### Calculated distance to the site's neighbours and change in volume per atom for point defects in crystals that contain tin

The table lists distance to the site's neighbours and change in volume per atom for 11 point defects in crystals that contain tin, calculated with PBE in Quantum ESPRESSO.

| crystal | crystal structure | defect | mean distance to neighbours (Å) | change in volume (%) |
|---|---|---|---|---|
| Mg2SiSnN4 | I-4 | Bi-doped, cell of 32 atoms | 2.39 | 3.998 |
| Si4SnC5 | I-4m2 | 20% B | 2.15 | 3.382 |
| SrSnO3 | cubic perovskite | Bi-doped, cell of 40 atoms | 2.13 | 2.777 |
| CdSnS3 | R-3 | Bi-doped, cell of 30 atoms | 2.78 | 2.670 |
| WSn2 | P6_222 | 16.7% Sb | 3.00 | 1.435 |
| SrGaSnH | P3m1 | Bi-doped, cell of 36 atoms | 2.82 | 1.369 |
| SnSiO4 | C222_1 | Sb-doped, cell of 24 atoms | 2.01 | 1.306 |
| Si2GeSn | P-4m2 | Bi-doped, +0.75% biaxial strain in the (001) plane, cell of 32 atoms | 2.71 | 0.655 |
| ZnSnO3 | C2/m | 25% Ga | 2.04 | -2.128 |
| Fe3Sn | P6_3/mmc | 16.7% Zn | 2.68 | -2.718 |
| Si4Ge7Sn3 | R3m | 14.3% C | 2.28 | -7.977 |

No clear link between the change in volume per atom and the distance to the site's neighbours appears here. WSn2 with 16.7% Sb has the largest distance to the site's neighbours in the table, 3.00 Å. The smallest distance to the site's neighbours, 2.01 Å, belongs to Sb-doped SnSiO4.